### Table of formation energy, lattice parameter a and band gap for crystals of space group P-43m that contain tellurium

These are calculated values, not measured ones: formation energy, lattice parameter a and band gap for 10 crystals of space group P-43m that contain tellurium, computed with r2SCAN using GPAW 26.7.0. Unlike the other columns, the mean atomic mass comes from the formula, not from the calculations.

| crystal | formation energy (eV/atom) | a (Å) | band gap (eV) | mean atomic mass (u) |
|---|---|---|---|---|
| Be4TeSe3 | -0.79 | 5.297 | 2.51 | 50.1 |
| Zn4TeSe3 | -0.76 | 5.767 | 1.62 | 78.3 |
| Zn4Te3Se | -0.63 | 5.987 | 1.62 | 90.4 |
| Mg4TeSe3 | -1.35 | 6.076 | 2.71 | 57.7 |
| Mn3ZnTe4 | -0.54 | 6.295 | 0.44 | 92.6 |
| Mg4Te3Se | -1.15 | 6.334 | 2.74 | 69.9 |
| Mg3ZnTe4 | -0.92 | 6.375 | 2.43 | 81.1 |
| ZnCd3Te4 | -0.56 | 6.427 | 1.29 | 114.1 |
| Hg4Te3Se | -0.23 | 6.486 | 0.00 | 158.0 |
| Hg3PbTe4 | -0.20 | 6.761 | 0.19 | 164.9 |

There is a tendency for the mean atomic mass to be higher where the lattice parameter a is larger. Compare Mg4Te3Se with Zn4Te3Se: at 6.334 Å against 5.987 Å, the lattice parameter a of Mg4Te3Se is larger, while its mean atomic mass of 69.9 u is lower than the 90.4 u of Zn4Te3Se. Be4TeSe3 sits at the low end with a lattice parameter a of 5.297 Å, and Hg3PbTe4 at the high end with 6.761 Å.